For 16 films that contain antimony, the band gap, surface energy and electron affinity were calculated with PBE. The program used was Quantum ESPRESSO. The table below shows the results.

```
crystal	crystal structure	film	band gap (eV)	surface energy (J/m²)	electron affinity (eV)
Li2NbSbO6(11-20)	R-3	5.2 Å	2.47	0.786	4.109
In3SbAs2(100)	Imm2	8.9 Å	0.75	0.388	4.034
CaMg2Sb2(0001)	P-3m1	22.7 Å	1.08	0.506	2.824
ZnSb(010)	Pbca	11.7 Å	0.37	0.318	4.023
BiSb3Te4S2(010)	Cm	4.2 Å	1.46	0.123	3.620
MgSb2O6(100)	P4_2/mnm	7.1 Å	1.69	1.062	6.457
GaBSb2(11-20)	R3m	8.1 Å	0.31	0.380	4.305
CuSbS2(010)	Pnma	7.7 Å	0.74	0.194	4.324
Ga5SbP4(100)	Imm2	8.0 Å	1.18	0.614	3.982
Al4GaSbAs4(11-20)	R3m	8.3 Å	0.98	0.585	4.125
Co2SbAsS2(001)	P2_1	11.5 Å	0.24	0.843	4.560
Ga5Sb4As(100)	I-4m2	4.3 Å	0.69	0.368	4.105
GaSb(110)	zinc blende	8.8 Å	0.52	0.439	4.018
Al3GaSb2P2(11-20)	R3m	4.2 Å	1.72	0.421	3.707
SrTiNi2Sb2(11-20)	R3m	8.6 Å	0.17	1.027	3.547
In5Sb4As(100)	I-4m2	4.7 Å	0.81	0.299	4.006
```

For these crystals, the band gap and the electron affinity are not related in any obvious way. Of all crystals in the table, Li2NbSbO6(11-20) has the largest band gap and SrTiNi2Sb2(11-20) the smallest.